**Crystals with the wurtzite structure, with calculated mean nearest-neighbour distance and lattice parameter c**

This table lists the mean nearest-neighbour distance and lattice parameter c of 12 crystals with the wurtzite structure. All values were calculated with PBE+D3 in Quantum ESPRESSO.

| crystal | mean nearest-neighbour distance (Å) | c (Å) |
|---|---|---|
| CdS | 2.533 | 6.75 |
| ZnS | 2.328 | 6.23 |
| SiC | 1.886 | 5.06 |
| ZnO | 1.992 | 5.27 |
| AuCl | 2.325 | 8.18 |
| BeO | 1.647 | 4.38 |
| LiCl | 2.349 | 6.18 |
| AlN | 1.895 | 5.00 |
| CuCl | 2.298 | 6.25 |
| AlP | 2.370 | 6.35 |
| InN | 2.167 | 5.75 |
| HgTe | 2.842 | 7.62 |

As a rule, the mean nearest-neighbour distance is larger where the lattice parameter c is larger. This is a tendency, not a strict law. AuCl and AlP go against this tendency. AuCl has the larger lattice parameter c of the two (8.18 Å against 6.35 Å), yet its mean nearest-neighbour distance (2.325 Å) is smaller than that of AlP (2.370 Å). HgTe has the largest mean nearest-neighbour distance in the table, at 2.842 Å. The smallest mean nearest-neighbour distance belongs to BeO, at 1.647 Å.